This table gives calculated values of the electron affinity and ionisation energy for 15 films that contain aluminium. All calculations were carried out with RPBE in SIESTA 5.4.2. Before these calculations, all structures were relaxed using PBE.

```
crystal          crystal structure    film  electron affinity (eV)  ionisation energy (eV)
YAlO3(11-20)                  R-3c  10.6 Å                   2.129                     6.2
AlGaS3(100)                   C2/m  22.7 Å                   4.426                     5.8
AlAs(11-20)               wurtzite  16.2 Å                   3.520                     5.1
Al4GaAs5(100)                 Imm2   4.1 Å                   3.359                     5.4
AlCuSe2(110)                 I-42d   6.0 Å                   4.549                     5.3
CaAl2C2(110)                  P2/m   5.0 Å                   2.668                     2.8
Al5As4P(100)                  Imm2   4.0 Å                   3.376                     5.5
ScAlO3(001)                   C2/m  12.8 Å                   1.961                     5.8
AlIn4As5(11-20)                R3m   6.5 Å                   4.222                     4.8
AlGaPN(11-20)                 P3m1   8.9 Å                   4.242                     4.9
AlB2P3(11-20)                 P3m1   8.5 Å                   4.458                     5.0
Sc2AlN3(001)                I4/mmm  13.1 Å                   2.482                     2.7
AlGa4P5(100)                 I-4m2   7.8 Å                   3.856                     5.2
ScAl3Ga2N6(010)               C2/m   8.9 Å                   4.445                     4.7
GaAlP2(11-20)                  R3m   5.8 Å                   4.845                     5.4
```

For this set of crystals, the electron affinity neither rises nor falls consistently with the ionisation energy. The 3 crystals that contain nitrogen have a mean ionisation energy of 4.1 eV, compared with 5.2 eV for the others. At the top of the range for ionisation energy is YAlO3(11-20), with 6.2 eV. At the bottom is Sc2AlN3(001), with 2.7 eV. Although the ionisation energy of Al4GaAs5(100) (5.4 eV) is almost equal to that of AlCuSe2(110) (5.3 eV), their electron affinities differ clearly, at 3.359 eV and 4.549 eV.